Effective hole mass, effective electron mass and minimum direct gap of crystals of four elements

Below you'll find 15 crystals of four elements with their effective hole mass, effective electron mass and minimum direct gap. These are calculated values. The method was PBEsol, run in Quantum ESPRESSO 7.5. Unlike the other columns, the mean atomic mass is fixed by the formula.

| crystal | hole mass (mₑ) | mean atomic mass (u) | electron mass (mₑ) | minimum direct gap (eV) |
|---|---|---|---|---|
| Li12WMoN8 (P-4m2) | 1.41 | 21.60 | 2.741 | 2.9 |
| CaHfMoO6 (P312) | 4.35 | 45.61 | 1.679 | 2.9 |
| NaLaAu4O8 (I-4) | 3.57 | 76.98 | 1.651 | 1.7 |
| Li4TaAlO6 (Amm2) | 1.97 | 27.64 | 1.388 | 3.7 |
| KY2CuS4 (Cmcm) | 0.64 | 51.09 | 0.721 | 1.0 |
| BaCuSF (P4/nmm) | 0.87 | 62.98 | 0.494 | 1.5 |
| Ba3Y2O5F2 (I4/mmm) | 1.09 | 58.98 | 0.444 | 3.7 |
| Cs2TlBiCl6 (Fm-3m) | 0.18 | 89.19 | 0.272 | 1.8 |
| ScAlIn2N4 (P3m1) | 0.55 | 44.70 | 0.176 | 1.0 |
| MgZn2SeS2 (I-4m2) | 0.41 | 49.69 | 0.167 | 1.9 |
| BaSrHgP2 (Cmc2_1) | 0.25 | 97.50 | 0.152 | 0.4 |
| Zn4CdSe2S3 (R3m) | 0.32 | 62.81 | 0.127 | 1.2 |
| MgZn2CdSe4 (P3m1) | 0.30 | 72.92 | 0.101 | 0.9 |
| Al2InSb2As (I-4m2) | 0.09 | 81.20 | 0.045 | 0.4 |
| Al3Ga2In2Sb7 (I-4m2) | 0.07 | 93.03 | 0.031 | 0.4 |

Split the table by whether the crystals contain oxygen. The 4 that do average 3.0 eV in minimum direct gap, the others 1.2 eV. Crystals with a larger minimum direct gap mostly have a larger effective hole mass as well. It is a tendency, not a strict rule. Cs2TlBiCl6 is one case that doesn't fit. Its minimum direct gap of 1.8 eV is larger than the 1.0 eV of KY2CuS4. Its effective hole mass of 0.18 mₑ is smaller than the 0.64 mₑ of KY2CuS4.